### Crystals of three elements: calculated formation energy, band gap and shear modulus

Each of the 10 crystals of three elements in the table was calculated with vdW-DF-cx in SIESTA, and the columns give the resulting formation energy, band gap and shear modulus.

| crystal | formation energy (eV/atom) | band gap (eV) | shear modulus (GPa) |
|---|---|---|---|
| GaInS2 (R3m) | -0.6841 | 0.94 | 19.30 |
| Zn4TeSe3 (P-43m) | -0.5258 | 1.10 | 22.70 |
| Mg2PI (R3m) | -0.7482 | 1.15 | 8.49 |
| Li2InPt (F-43m) | -0.5112 | 0.00 | 25.11 |
| Hg2PI (R3m) | -0.2067 | 0.00 | 6.59 |
| HfNiGe (half-Heusler) | -0.7553 | 0.63 | 77.51 |
| Cs3RbCl4 (Im-3m) | -2.4403 | 5.34 | 13.68 |
| Al2SbAs (P-4m2) | -0.2957 | 0.76 | 32.49 |
| Mg2PBr (R3m) | -0.8449 | 0.49 | 9.93 |
| Li2SnPb (P4/mmm) | -0.3224 | 0.00 | 14.49 |

Across the table, knowing the formation energy of a crystal says little about its shear modulus. The mean shear modulus is 8.34 GPa among the 3 crystals that contain phosphorus and 29.33 GPa among the others.